# Table of heat capacity at 300 K, linear thermal expansion coefficient at 300 K, Young's modulus and lattice parameter a for crystals of the CsCl type

Below are the heat capacity at 300 K, linear thermal expansion coefficient at 300 K, Young's modulus and lattice parameter a of 10 crystals of the CsCl type. All values come from PBEsol calculations run in VASP 6.6.1.

```
crystal  isobaric heat capacity at 300 K (J/(K·mol of atoms))  linear thermal expansion at 300 K (×10⁻⁶/K)  Young's modulus (GPa)   a (Å)
BeNi                                                     19.9                                          9.9                    256  2.5838
VMn                                                      22.4                                          6.5                    329  2.8372
TiFe                                                     22.7                                          7.4                    263  2.9124
LiMg                                                     23.5                                         29.8                     43  3.4123
YAl                                                      24.0                                         12.5                     98  3.5645
LiTl                                                     24.8                                         34.7                     47  3.4183
TiMo                                                     24.9                                          8.8                     41  3.1252
ScPd                                                     25.0                                         13.2                    114  3.2668
CaHg                                                     25.6                                         21.6                     59  3.7214
CsBr                                                     27.2                                         49.9                     24  4.2468
```

The heat capacity at 300 K and the lattice parameter a tend to rise together: a higher heat capacity at 300 K usually goes with a larger lattice parameter a. ScPd and YAl go against this tendency. The heat capacity at 300 K of ScPd is higher (25.0 J/(K·mol of atoms) against 24.0 J/(K·mol of atoms)), yet its lattice parameter a is smaller: 3.2668 Å against 3.5645 Å. CsBr has the largest lattice parameter a, 4.2468 Å, while BeNi has the smallest, 2.5838 Å.